**Notes on elastic constant C33, elastic constant C11 and density in crystals that contain magnesium**

For each of 12 crystals that contain magnesium, the elastic constant C33, elastic constant C11 and density were calculated with PET-OMAD-S, using UPET, and are entered in the table.

| crystal | structure | C33 (GPa) | C11 (GPa) | density (g/cm³) |
|---|---|---|---|---|
| Rb2Mg5Sn3 | I4/mmm | 27 | 48 | 3.643 |
| La6MgAl | P4/mmm | 50 | 51 | 6.026 |
| NaMgBi | P4/nmm | 43 | 55 | 4.958 |
| Mg2HgTe2Se | I-4m2 | 42 | 58 | 5.174 |
| MgCd3Te2S2 | P3m1 | 77 | 67 | 4.928 |
| MgAg2SnS4 | I-42m | 73 | 70 | 4.354 |
| MgHg3Se2S2 | P3m1 | 79 | 70 | 6.679 |
| BaMgAl3 | I-4m2 | 82 | 77 | 3.294 |
| Mg3CdSeS3 | R3m | 84 | 79 | 3.130 |
| MgZn2Se3 | I-4m2 | 76 | 92 | 4.600 |
| Y3Mg2Sn | P-3m1 | 108 | 98 | 4.675 |
| MgHgO2 | R-3m | 403 | 138 | 8.038 |

The highest elastic constant C11 in the table is that of MgHgO2 (138 GPa), the lowest that of Rb2Mg5Sn3 (48 GPa). In crystals whose elastic constant C11 is higher, the elastic constant C33 is mostly higher. The trend fails for Mg2HgTe2Se and La6MgAl. Although the elastic constant C11 of Mg2HgTe2Se is higher (58 GPa, against 51 GPa), its elastic constant C33 is lower, at 42 GPa against 50 GPa.